**Films that contain oxygen and their ionisation energy, band gap and electron affinity**

Here we collect 9 films that contain oxygen. For each one the table gives the ionisation energy, band gap and electron affinity, calculated with LDA using Quantum ESPRESSO 7.5. Structure relaxation was done beforehand, using HSE06.

| crystal | crystal structure | film | ionisation energy (eV) | band gap (eV) | electron affinity (eV) |
|---|---|---|---|---|---|
| ScZrTaO6(100) | P4_2nm | 9.6 Å | 7.948 | 3.5 | 4.5 |
| MgTiO3(11-20) | R3c | 10.1 Å | 7.298 | 2.9 | 4.4 |
| HfO2(101) | P4_2/nmc | 14.6 Å | 7.096 | 4.1 | 2.9 |
| In2O3(11-20) | R-3c | 11.0 Å | 6.923 | 0.6 | 6.3 |
| Ca2SnO4(100) | Pbam | 14.3 Å | 5.906 | 1.8 | 4.1 |
| YTaO4(110) | C2/c | 9.5 Å | 5.610 | 3.8 | 1.8 |
| LaNbO4(110) | C2/c | 14.6 Å | 5.603 | 4.0 | 1.6 |
| Sr2TiO4(100) | I4/mmm | 9.7 Å | 4.302 | 1.8 | 2.5 |
| La2O3(10-11) | P-3m1 | 11.8 Å | 2.668 | 1.2 | 1.4 |

If you compare pairs of crystals, the one with the larger electron affinity mostly also has the higher ionisation energy. The tendency does not hold for In2O3(11-20) and MgTiO3(11-20). The electron affinity of In2O3(11-20) is 6.3 eV and that of MgTiO3(11-20) is 4.4 eV, but the ionisation energy of In2O3(11-20) (6.923 eV) is lower than that of MgTiO3(11-20) (7.298 eV). In2O3(11-20) comes out on top in electron affinity, at 6.3 eV, while La2O3(10-11) sits at the bottom with 1.4 eV.